Comparing mean nearest-neighbour distance and elastic constant C44 across crystals that contain gallium

The mean nearest-neighbour distance and elastic constant C44 shown below were not measured but calculated, with LDA in CP2K, for 8 crystals that contain gallium.

| crystal | mean nearest-neighbour distance (Å) | C44 (GPa) |
|---|---|---|
| GaIn2As2P (I-4m2) | 2.4955 | 45 |
| Al2GaSb2P (P3m1) | 2.4882 | 33 |
| GaIn2AsP2 (I-4m2) | 2.4669 | 46 |
| Ga4TeSe2S (R3m) | 2.4371 | 11 |
| GaAlAs2 (P-4m2) | 2.4352 | 56 |
| GaBP2 (P3m1) | 2.0621 | 70 |
| AlGaO3 (cubic perovskite) | 1.9457 | 72 |
| Al2GaInO6 (R3) | 1.8986 | 91 |

If we sort the table by mean nearest-neighbour distance, GaIn2As2P comes out on top with 2.4955 Å, and Al2GaInO6 sits at the bottom with 1.8986 Å. There is a clear inverse trend between the elastic constant C44 and the mean nearest-neighbour distance. On the whole, the crystals with a higher elastic constant C44 show a smaller mean nearest-neighbour distance. Not every pair follows the trend, however. GaIn2As2P has a higher elastic constant C44 than Ga4TeSe2S, with 45 GPa compared with 11 GPa, but its mean nearest-neighbour distance of 2.4955 Å is larger than the 2.4371 Å of Ga4TeSe2S.

A calculation of this kind does not reveal whether each crystal can be made in practice, and some of the crystals here exist only on paper.